**Elemental crystals: shear modulus, maximum zone-centre phonon frequency without LO shift and elastic constant C44**

This table lists the shear modulus, maximum zone-centre phonon frequency without LO shift and elastic constant C44 of 8 elemental crystals, as calculated with SevenNet-0 in SevenNet.

```json
[
  {"crystal": "Ge", "structure": "diamond", "shear modulus (GPa)": 11.52, "max. phonon at Γ, no LO shift (cm⁻¹)": 200.50, "C44 (GPa)": 10.4},
  {"crystal": "Sn", "structure": "diamond", "shear modulus (GPa)": 11.89, "max. phonon at Γ, no LO shift (cm⁻¹)": 154.81, "C44 (GPa)": 13.4},
  {"crystal": "Al", "structure": "hcp", "shear modulus (GPa)": 22.09, "max. phonon at Γ, no LO shift (cm⁻¹)": 229.84, "C44 (GPa)": 21.6},
  {"crystal": "Si", "structure": "diamond", "shear modulus (GPa)": 51.12, "max. phonon at Γ, no LO shift (cm⁻¹)": 416.92, "C44 (GPa)": 57.9},
  {"crystal": "Co", "structure": "hcp", "shear modulus (GPa)": 65.33, "max. phonon at Γ, no LO shift (cm⁻¹)": 265.39, "C44 (GPa)": 68.5},
  {"crystal": "Fe", "structure": "hcp", "shear modulus (GPa)": 69.59, "max. phonon at Γ, no LO shift (cm⁻¹)": 217.47, "C44 (GPa)": 93.3},
  {"crystal": "Ni", "structure": "hcp", "shear modulus (GPa)": 85.51, "max. phonon at Γ, no LO shift (cm⁻¹)": 323.79, "C44 (GPa)": 70.1},
  {"crystal": "C", "structure": "diamond", "shear modulus (GPa)": 274.34, "max. phonon at Γ, no LO shift (cm⁻¹)": 1101.51, "C44 (GPa)": 353.5}
]
```

Shear modulus ranges from 11.52 GPa for Ge to 274.34 GPa for C. As a rule, a higher elastic constant C44 goes with a higher shear modulus in this table, though not in every case. Not every pair follows this. For Fe, the elastic constant C44 is higher than for Ni (93.3 GPa against 70.1 GPa), but the shear modulus is lower (69.59 GPa against 85.51 GPa).